# Calculated elastic constant C11, degree of spin polarisation near the Fermi level, shear modulus and bulk modulus of crystals of three elements

r2SCAN calculations in VASP give the elastic constant C11, degree of spin polarisation near the Fermi level, shear modulus and bulk modulus shown below for 6 crystals of three elements.

| crystal | C11 (GPa) | degree of spin polarisation (%) | shear modulus (GPa) | bulk modulus (GPa) |
|---|---|---|---|---|
| CoPtH6 (R-3) | 97.3 | 99.9 | 34.2 | 55.7 |
| KFeF3 (cubic perovskite) | 154.8 | 100.0 | 37.6 | 84.5 |
| FeCo2Pb (Heusler) | 214.9 | 83.5 | 57.6 | 159.7 |
| TaFe2W (Heusler) | 311.1 | 54.6 | 75.2 | 228.4 |
| ZrCo2Sn (Heusler) | 254.3 | 95.6 | 87.2 | 161.3 |
| BaFeO3 (cubic perovskite) | 252.2 | 71.1 | 96.7 | 160.1 |

Crystals whose degree of spin polarisation near the Fermi level is higher tend to have a lower bulk modulus. One case against the tendency is KFeF3 versus CoPtH6: degree of spin polarisation near the Fermi level 100.0 % against 99.9 %, but bulk modulus 84.5 GPa against 55.7 GPa, so the bulk modulus of KFeF3 is higher. KFeF3 shows the highest degree of spin polarisation near the Fermi level here (100.0 %), while TaFe2W shows the lowest (54.6 %). Crystals that contain cobalt (3 in all) average 93.0 % in degree of spin polarisation near the Fermi level, against 75.2 % for the remaining ones.